## Data set of point defects in crystals that contain silicon: outward shift of the neighbours, maximum shift of a host atom, maximum gap near the Fermi level and defect formation energy

For 8 point defects in crystals that contain silicon we calculated the outward shift of the neighbours, maximum shift of a host atom, maximum gap near the Fermi level and defect formation energy with PBEsol, using Quantum ESPRESSO, and collected the results in the table below.

```json
[
  {"crystal": "ZrHfSiGeO8", "crystal structure": "I-4m2", "defect": "O vacancy (next to 1 Si), cell of 35 atoms", "mean outward shift of neighbours (Å)": -0.2, "max. shift of a host atom (Å)": 0.237, "max. gap near the Fermi level (eV)": 2.4, "defect formation energy (eV)": 5.74},
  {"crystal": "SiC", "crystal structure": "P6_3mc", "defect": "Si-on-C antisite (site 2 of 2), cell of 32 atoms", "mean outward shift of neighbours (Å)": 0.2, "max. shift of a host atom (Å)": 0.320, "max. gap near the Fermi level (eV)": 0.4, "defect formation energy (eV)": 4.22},
  {"crystal": "Si9Ge3N16", "crystal structure": "P1", "defect": "Ge-on-Si antisite (site 4 of 9), cell of 28 atoms", "mean outward shift of neighbours (Å)": 0.1, "max. shift of a host atom (Å)": 0.092, "max. gap near the Fermi level (eV)": 3.8, "defect formation energy (eV)": 2.53},
  {"crystal": "TiSi3O8", "crystal structure": "Cmmm", "defect": "Ti-on-Si antisite (site 2 of 2), cell of 24 atoms", "mean outward shift of neighbours (Å)": 0.1, "max. shift of a host atom (Å)": 0.161, "max. gap near the Fermi level (eV)": 1.7, "defect formation energy (eV)": -0.54},
  {"crystal": "Si5GeN8", "crystal structure": "Pm", "defect": "Ge-on-Si antisite (site 4 of 5), cell of 28 atoms", "mean outward shift of neighbours (Å)": 0.1, "max. shift of a host atom (Å)": 0.088, "max. gap near the Fermi level (eV)": 3.9, "defect formation energy (eV)": 2.51},
  {"crystal": "Ge2SiN4", "crystal structure": "Pm", "defect": "Ge vacancy (site 4 of 4), cell of 27 atoms", "mean outward shift of neighbours (Å)": 0.0, "max. shift of a host atom (Å)": 0.222, "max. gap near the Fermi level (eV)": 2.0, "defect formation energy (eV)": 9.27},
  {"crystal": "SiGeN2O", "crystal structure": "Cm", "defect": "Ge-on-Si antisite, cell of 30 atoms", "mean outward shift of neighbours (Å)": 0.1, "max. shift of a host atom (Å)": 0.176, "max. gap near the Fermi level (eV)": 3.6, "defect formation energy (eV)": 2.83},
  {"crystal": "SiO2", "crystal structure": "P1", "defect": "O vacancy (site 3 of 8), cell of 23 atoms", "mean outward shift of neighbours (Å)": -0.2, "max. shift of a host atom (Å)": 0.367, "max. gap near the Fermi level (eV)": 5.1, "defect formation energy (eV)": 5.68}
]
```

Across the table, a larger maximum shift of a host atom tends to go with a higher defect formation energy. Compare the Si-on-C antisite in SiC with the Ge vacancy in Ge2SiN4. Although the Si-on-C antisite in SiC has the larger maximum shift of a host atom (0.320 Å, against 0.222 Å), its defect formation energy of 4.22 eV is lower than the 9.27 eV of the Ge vacancy in Ge2SiN4. The O vacancy in SiO2 has the largest maximum shift of a host atom in the table, at 0.367 Å. The smallest maximum shift of a host atom belongs to the Ge-on-Si antisite in Si5GeN8, at 0.088 Å. The 4 crystals that contain nitrogen have a mean maximum shift of a host atom of 0.144 Å. The others have a mean of 0.271 Å. All defects are neutral, and their energies refer to atoms exchanged with the pure elements.